# A table of formation energies for crystals that contain tantalum

For 16 crystals that contain tantalum, the formation energies were calculated with PBEsol. The calculations were done in SIESTA 5.4.2. The table shows the results. The calculations did not produce the mean atomic mass. It was worked out from the formula.

| crystal | mean atomic mass (u) | formation energy (eV/atom) |
|---|---|---|
| TiTaSi (P3_212) | 85.63 | -0.4636 |
| Ta2WSi3 (Cmcm) | 105.00 | 0.1048 |
| Ta2Nb2CN3 (Cmmm) | 75.22 | -1.2189 |
| TaNbCl8 (P422) | 55.75 | -1.4085 |
| TaNbI8 (P422) | 128.91 | -0.6605 |
| TaSi2 (Fddd) | 79.04 | -0.5594 |
| ZrTi2TaSi4 (Pm) | 60.03 | -0.8129 |
| TaNb5C3N3 (Cm) | 60.29 | -1.0603 |
| ScTaPb2O6 (Amm2) | 73.63 | -2.5222 |
| TiTa (R-3m) | 114.41 | 0.1593 |
| Mg4Ta2S9 (P-3c1) | 49.84 | -1.2831 |
| Ta5NbC6 (C2/m) | 89.14 | -0.7262 |
| TiTa3Co8 (P3m1) | 88.52 | -0.2737 |
| Li2TaNbSe6 (P4/m) | 76.16 | -0.7050 |
| Hf4TaNb2VN8 (Fmm2) | 77.73 | -1.7956 |
| TaMo2N3 (P-3m1) | 69.15 | -1.0079 |

The table spans values of the formation energy from -2.5222 eV/atom to 0.1593 eV/atom. The top value is found for TiTa. The bottom value is found for ScTaPb2O6. Crystals with a higher formation energy tend to have a higher mean atomic mass as well. This is a general trend and not a strict rule.

The trend does not hold for ZrTi2TaSi4 and Hf4TaNb2VN8. ZrTi2TaSi4 has a formation energy of -0.8129 eV/atom, while Hf4TaNb2VN8 has -1.7956 eV/atom. However, ZrTi2TaSi4 has a mean atomic mass of 60.03 u, which is lower than the 77.73 u of Hf4TaNb2VN8. TaSi2 and Ta5NbC6 are another exception. TaSi2 has the higher formation energy, with -0.5594 eV/atom against -0.7262 eV/atom. Still, its mean atomic mass of 79.04 u is lower than the 89.14 u of Ta5NbC6.